Calculated formation energies of crystals that contain ruthenium

Using VASP with RPA@r2SCAN, we calculated the formation energies of 15 crystals that contain ruthenium. The results are tabulated here. All structures had previously been relaxed at the r2SCAN level. The formula alone determines the mean atomic mass listed in the table.

\begin{tabular}{lrrr}
\hline
crystal & structure & mean atomic mass (u) & formation energy (eV/atom) \\
\hline
RuO2 & rutile & 44.4 & -1.0420 \\
TaRuBi & half-Heusler & 163.7 & -0.0780 \\
NbRuSb & half-Heusler & 105.2 & -0.4917 \\
Al2Ru & Cmcm & 51.7 & -0.6281 \\
RuGeO4 & Cmmm & 39.6 & -1.3426 \\
RuS2 & rutile & 55.1 & -0.3677 \\
Co2RuMo & P4/mmm & 78.7 & 0.0818 \\
NbRuAs & half-Heusler & 89.6 & -0.5260 \\
TiTaRu2 & Heusler & 107.7 & -0.5441 \\
IrRu3 & Imm2 & 123.9 & -0.0499 \\
RuSe2 & rutile & 86.3 & -0.1628 \\
Al4Co2RhRu & I4/mmm & 53.7 & -0.7133 \\
NbRuO4 & Cmmm & 43.0 & -1.8994 \\
NbRuGe & P-6m2 & 88.9 & -0.4156 \\
Ru2SiGe & Heusler & 75.7 & -0.3802 \\
\hline
\end{tabular}

In general, mean atomic mass and formation energy rise together in this set. An exception is TiTaRu2, whose mean atomic mass of 107.7 u exceeds that of RuS2 (55.1 u), yet whose formation energy (-0.5441 eV/atom) is lower than that of RuS2 (-0.3677 eV/atom). Down the group in the series RuO2 -1.0420 eV/atom, RuS2 -0.3677 eV/atom, RuSe2 -0.1628 eV/atom, formation energy rises at each step.